## Calculated formation energy and shear modulus of crystals that contain cadmium

For 16 crystals that contain cadmium, the formation energy and shear modulus were determined by calculation. The method was PBEsol and the code was VASP.

```
crystal             formation energy (eV/atom)  shear modulus (GPa)
MgCdO2 (Pmmn)                            −1.89                 71.7
MgCdSn2O6 (R3)                           −1.86                 61.1
Zn3CdO4 (Pm-3m)                          −1.21                 60.2
ZnCd3O4 (Pm-3m)                          −1.08                 51.6
ZnCdRh4O8 (F-43m)                        −0.95                 47.2
Mg2Cd3TeS4 (I-4m2)                       −0.86                 16.3
MgZn2CdSe4 (Pm)                          −0.76                 20.2
Zn2CdSeS2 (I-4m2)                        −0.69                 25.2
Mg2ZnCdTe4 (Cm)                          −0.59                 13.8
Zn2CdTeS2 (P3m1)                         −0.55                 23.5
Cd3SnSe4 (P4/mmm)                        −0.46                 29.0
Cd2TeSe (P-4m2)                          −0.45                 14.5
Cd4HgTe5 (R3m)                           −0.33                 14.1
BeCd2Te2Se (P3m1)                        −0.30                 12.1
Cd3Pd2 (P-3m1)                           −0.27                 24.4
CdHg2Te2Se (P3m1)                        −0.23                 13.8
```

The shear modulus is highest for MgCdO2, at 71.7 GPa, and lowest for BeCd2Te2Se, at 12.1 GPa. In broad terms, the formation energy tends to be lower where the shear modulus is higher. One exception is Cd3Pd2 relative to Mg2ZnCdTe4. The shear modulus is 24.4 GPa for Cd3Pd2 and 13.8 GPa for Mg2ZnCdTe4, but the formation energy of Cd3Pd2, −0.27 eV/atom, is higher than the −0.59 eV/atom of Mg2ZnCdTe4. The 5 crystals that contain oxygen have a mean shear modulus of 58.4 GPa, compared with 18.8 GPa for the remainder. These calculations give no indication of whether each crystal can be synthesised, and some of them have so far been proposed only on paper.